Silicon vacancies and their maximum atomic spin moment and gap between filled and empty levels

Below are maximum atomic spin moment and gap between filled and empty levels of 9 silicon vacancies, calculated with HSE06 using VASP. The calculations start from structures already relaxed with PBEsol.

```
crystal     crystal structure                                                defect  max. spin moment of an atom (μB)  gap between filled and empty levels (eV)
ZrSiC2                    R3m                          Si vacancy, cell of 27 atoms                              0.27                                     0.000
ScNbSi2Te8                 Cm  Si vacancy (next to 1 Sc and 3 Te), cell of 35 atoms                              0.00                                     0.000
Si5SnC6                  P3m1            Si vacancy (site 3 of 5), cell of 47 atoms                              0.18                                     0.051
SiSn3C4                 P-43m                          Si vacancy, cell of 31 atoms                              0.40                                     0.188
SnSiO4                P-42_1m                          Si vacancy, cell of 23 atoms                              0.68                                     0.320
ZrHfSi2O8               I-4m2            Si vacancy (site 2 of 2), cell of 35 atoms                              0.75                                     1.246
Si3N4                   I-43d                          Si vacancy, cell of 27 atoms                              0.52                                     1.404
Si3Ge3N8                   R3                          Si vacancy, cell of 27 atoms                              0.57                                     1.474
SiO2                     P2_1            Si vacancy (site 1 of 2), cell of 35 atoms                              0.83                                     2.949
```

At the top of the range in maximum atomic spin moment stands the Si vacancy in SiO2 with 0.83 μB. At the bottom stands the Si vacancy in ScNbSi2Te8 with 0.00 μB. On the whole, gap between filled and empty levels follows maximum atomic spin moment: where the maximum atomic spin moment is larger, the gap between filled and empty levels tends to be larger. The trend does not hold for the Si vacancy in SnSiO4 and the Si vacancy in Si3N4. Although the maximum atomic spin moment of the Si vacancy in SnSiO4 is larger (0.68 μB versus 0.52 μB), its gap between filled and empty levels is smaller (0.320 eV versus 1.404 eV). Split by whether they contain oxygen, the crystals differ in mean maximum atomic spin moment: 0.75 μB for those 3, 0.32 μB for the others.